### Band gaps of crystals that contain tungsten

I ran 6 crystals that contain tungsten through the unnamed code at the r2SCAN+D3(BJ)-ATM level. The table gives their band gaps. Before these runs, the structures were relaxed with a different method, r2SCAN+D3(BJ). The mean atomic mass only depends on the formula. It isn't one of the calculated values.

| crystal | structure | band gap (eV) | mean atomic mass (u) |
|---|---|---|---|
| Nb2W2MoS10 | Cm | 0.00 | 64.67 |
| WMo3Se6S2 | Cm | 0.95 | 84.14 |
| WMo3SeS7 | Cm | 0.98 | 64.59 |
| WMo3Se8 | Imm2 | 1.00 | 91.95 |
| WMo3Se4S4 | Cm | 1.01 | 76.32 |
| WMo3S8 | Imm2 | 1.01 | 60.68 |

Band gap and mean atomic mass don't seem related here. Neither one tells you much about the other. A similar band gap doesn't mean a similar mean atomic mass. WMo3Se8 has 1.00 eV and WMo3S8 has 1.01 eV, yet their mean atomic masses are 91.95 u and 60.68 u.